For 7 point defects in crystals that contain sulfur, the defect formation energy and gap between filled and empty levels were obtained from PBEsol calculations carried out with VASP 6.6.1, and the results are collected in the following table.

<table>
<tr><th>crystal</th><th>crystal structure</th><th>defect</th><th>defect formation energy (eV)</th><th>gap between filled and empty levels (eV)</th></tr>
<tr><td>Mg3Zn2S5</td><td>I4/mmm</td><td>Mg vacancy (site 2 of 2), cell of 49 atoms</td><td>4.806</td><td>0.000</td></tr>
<tr><td>Zn2Hg2SeS3</td><td>P3m1</td><td>Zn-on-Hg antisite (next to 1 S and 3 Se), cell of 32 atoms</td><td>-1.231</td><td>0.000</td></tr>
<tr><td>PbS</td><td>rock salt</td><td>Pb vacancy, cell of 31 atoms</td><td>1.254</td><td>0.000</td></tr>
<tr><td>PtSnTeSe2S</td><td>–</td><td>Sn-on-Te antisite, sheet, cell of 36 atoms</td><td>0.942</td><td>0.608</td></tr>
<tr><td>Mg2Zn2SeS3</td><td>P3m1</td><td>Mg interstitial, cell of 33 atoms</td><td>1.073</td><td>0.625</td></tr>
<tr><td>ZnCdSeS</td><td>Pmc2_1</td><td>Se-on-S antisite, cell of 32 atoms</td><td>0.191</td><td>0.952</td></tr>
<tr><td>Zn6Se5S</td><td>P3m1</td><td>Se vacancy (site 2 of 5), cell of 35 atoms</td><td>3.495</td><td>1.406</td></tr>
</table>

The values of the gap between filled and empty levels and the defect formation energy vary independently of each other in this table, as far as can be seen. Defect energies are for neutral defects, with atoms exchanged with the pure elements.